Band gaps of crystals of space group P3m1

For 7 crystals of space group P3m1, the following table gives the band gaps as calculated with HSE06 in VASP 6.6.1. The structures used here come from an earlier relaxation with PBE+D3(BJ). Unlike the other columns, the mean atomic mass needs no calculation: it comes straight from the formula.

```
crystal   band gap (eV)  mean atomic mass (u)
HfWSe2S2           0.00                    97
Bi6TeSe5           0.00                   148
ZrHfSe3S           0.92                    90
W4Te3Se5           1.05                   126
SiSeS              1.34                    46
Be2PI              2.32                    44
YScO3              5.35                    36
```

A higher mean atomic mass mostly goes with a smaller band gap in this table, although the trend is not strict. Not all crystals follow this pattern. The mean atomic mass is higher for W4Te3Se5 (126 u) than for HfWSe2S2 (97 u), whereas the band gap of W4Te3Se5 (1.05 eV) is larger than that of HfWSe2S2 (0.00 eV).